Here we turn to 8 point defects in crystals that contain selenium. Their distance to the site's neighbours, substitution energy and change in volume per atom, as calculated with MACE-MPA-0+D3(BJ) in MACE, are listed in the table that follows.

| crystal | crystal structure | defect | mean distance to neighbours (Å) | substitution energy (eV) | change in volume (%) |
|---|---|---|---|---|---|
| GaSe | R3m | Bi-doped, +2% biaxial strain in the (0001) plane, cell of 28 atoms | 2.68 | 1.8 | 0.5 |
| CdCu2GeSe4 | I-42m | As-doped, cell of 32 atoms | 2.41 | 1.0 | -0.3 |
| Cd5SeS4 | Cm | Mn-doped, cell of 30 atoms | 2.46 | 0.1 | -1.1 |
| Ga3InSe4 | P3m1 | Zn-doped, cell of 32 atoms | 2.45 | 0.2 | -0.5 |
| W3MoTe2Se6 | P3m1 | Sb-doped, cell of 48 atoms | 2.75 | 0.1 | 0.3 |
| Zr2Hf3SeS9 | Cm | I-doped, cell of 30 atoms | 2.95 | 0.4 | 3.6 |
| Mo2Se3S | P3m1 | Cl-doped, cell of 24 atoms | 2.53 | 0.4 | 1.8 |
| InSe | P6_3/mmc | As-doped, cell of 32 atoms | 2.61 | 1.4 | 0.4 |

We can see a general tendency here: where the change in volume per atom is larger, the distance to the site's neighbours is mostly larger as well. Looking closely, Cl-doped Mo2Se3S and Sb-doped W3MoTe2Se6 do not fit the pattern. The change in volume per atom is 1.8 % for Cl-doped Mo2Se3S and 0.3 % for Sb-doped W3MoTe2Se6, while the distance to the site's neighbours is 2.53 Å for Cl-doped Mo2Se3S and 2.75 Å for Sb-doped W3MoTe2Se6, so the distance to the site's neighbours of Cl-doped Mo2Se3S is smaller.

A further exception appears when we compare As-doped CdCu2GeSe4 with Mn-doped Cd5SeS4. Although As-doped CdCu2GeSe4 has a larger change in volume per atom than Mn-doped Cd5SeS4, -0.3 % as opposed to -1.1 %, its distance to the site's neighbours is smaller, at 2.41 Å compared with 2.46 Å. Among the crystals, 3 contain sulfur. Their change in volume per atom averages 1.4 %, and that of the others averages 0.1 %.

Here the defects are neutral, and any atoms added or removed are exchanged with the pure elements when computing their energies.